Using VASP and r2SCAN, I worked out the maximum shift of a host atom, defect formation energy and outward shift of the neighbours of 9 carbon vacancies in crystals that contain carbon. The results are gathered in the table.

| crystal | crystal structure | defect | max. shift of a host atom (Å) | defect formation energy (eV) | mean outward shift of neighbours (Å) |
|---|---|---|---|---|---|
| Si2PbC3 | P3m1 | C vacancy (site 3 of 6), cell of 35 atoms | 0.17 | -1.081 | 0.091 |
| HfTaAlC | P-3m1 | C vacancy (next to 6 Ta), cell of 31 atoms | 0.03 | 3.099 | -0.007 |
| Ba2Li2CS | P-6m2 | C vacancy, cell of 23 atoms | 0.59 | 0.183 | 0.586 |
| YNi2B2C | I4/mmm | C vacancy, cell of 29 atoms | 0.16 | 0.849 | 0.158 |
| SnC | zinc blende | C vacancy, cell of 31 atoms | 0.07 | 1.505 | -0.069 |
| ZrNb3C2N2 | P3m1 | C vacancy (next to 3 Nb and 3 Zr), cell of 31 atoms | 0.06 | 1.743 | 0.044 |
| Zr3CN | R3c | C vacancy, cell of 29 atoms | 0.09 | 1.779 | 0.054 |
| HfTa3C4 | Pm-3m | C vacancy (next to 2 Hf and 4 Ta), cell of 31 atoms | 0.13 | 1.016 | 0.097 |
| Al3InC3 | P-6m2 | C vacancy (5-fold site), cell of 27 atoms | 0.26 | 1.211 | 0.113 |

Of all the crystals in the table, the C vacancy in Ba2Li2CS has the largest outward shift of the neighbours, 0.586 Å. The smallest outward shift of the neighbours, -0.069 Å, belongs to the C vacancy in SnC. I see a general tendency for the outward shift of the neighbours to be larger when the maximum shift of a host atom is larger. It is a tendency, not a law. The rule does not hold for the C vacancy in Si2PbC3 compared with the C vacancy in YNi2B2C. Its maximum shift of a host atom is larger (0.17 Å versus 0.16 Å), but its outward shift of the neighbours is smaller (0.091 Å versus 0.158 Å). Each defect is neutral, and its energy is given for atoms exchanged with the pure elements.